The table below lists the calculated degree of spin polarisation near the Fermi level, maximum atomic spin moment and density of states near the Fermi level of 6 elemental crystals. All values were obtained with WC in FLEUR. The geometries were taken from an earlier relaxation with LDA.

| crystal | degree of spin polarisation (%) | max. spin moment of an atom (μB) | DOS within 0.2 eV of the Fermi level (states/eV per atom) |
|---|---|---|---|
| Ni (I4/mmm) | 61.31 | 0.607 | 1.3 |
| Ni (hcp) | 82.20 | 0.645 | 1.9 |
| Co (fcc) | 69.36 | 1.608 | 1.1 |
| Co (bcc) | 79.94 | 1.732 | 1.4 |
| Co (Fd-3m) | 60.34 | 1.760 | 1.3 |
| Fe (bcc) | 38.62 | 2.050 | 0.9 |

There is a general tendency for the degree of spin polarisation near the Fermi level to be higher in crystals whose density of states near the Fermi level is higher. Against this trend, Co (Fd-3m) has a higher density of states near the Fermi level than Co (fcc) (1.3 states/eV per atom versus 1.1 states/eV per atom), and still the degree of spin polarisation near the Fermi level of Co (Fd-3m) is lower: 60.34 % against 69.36 %. The density of states near the Fermi level ranges from 0.9 states/eV per atom for Fe to 1.9 states/eV per atom for Ni (hcp).